The table below collects the effective hole mass, effective electron mass and band gap for 7 crystals that contain caesium, computed with PBE in GPAW 26.7.0. Before any of these calculations, the crystal structures had been relaxed with r2SCAN, which is another method. One column doesn't come from the calculations at all. The mean atomic mass follows directly from each formula.

```
crystal     structure  hole mass (mₑ)  electron mass (mₑ)  band gap (eV)  mean atomic mass (u)
CsLiAu2Cl6      I-4m2           0.186                0.16          0.474                    75
CsCu2Br3         Cmcm           1.833                0.33          1.475                    83
CsTlCl3         Fm-3m           0.602                0.30          0.998                    89
CsCu2I3          Cmcm           1.381                0.27          2.140                   107
Cs3AuS       P6_3/mmc           3.393                0.58          1.808                   126
Cs3AuSe      P6_3/mmc           2.898                0.57          1.831                   135
Cs3AuTe      P6_3/mmc           2.775                0.57          2.013                   145
```

Of all the crystals here, Cs3AuS gives the largest effective electron mass, 0.58 mₑ, and CsLiAu2Cl6 the smallest effective electron mass, 0.16 mₑ. Broadly, crystals with a larger effective electron mass also have a larger effective hole mass, though not every pair follows this.

Not every pair fits. With 0.30 mₑ, CsTlCl3 has a larger effective electron mass than CsCu2I3 (0.27 mₑ), and still its effective hole mass of 0.602 mₑ is smaller than that of CsCu2I3, 1.381 mₑ. If we take just the 4 crystals that contain gold, their effective electron mass averages 0.47 mₑ, against 0.30 mₑ for the other crystals.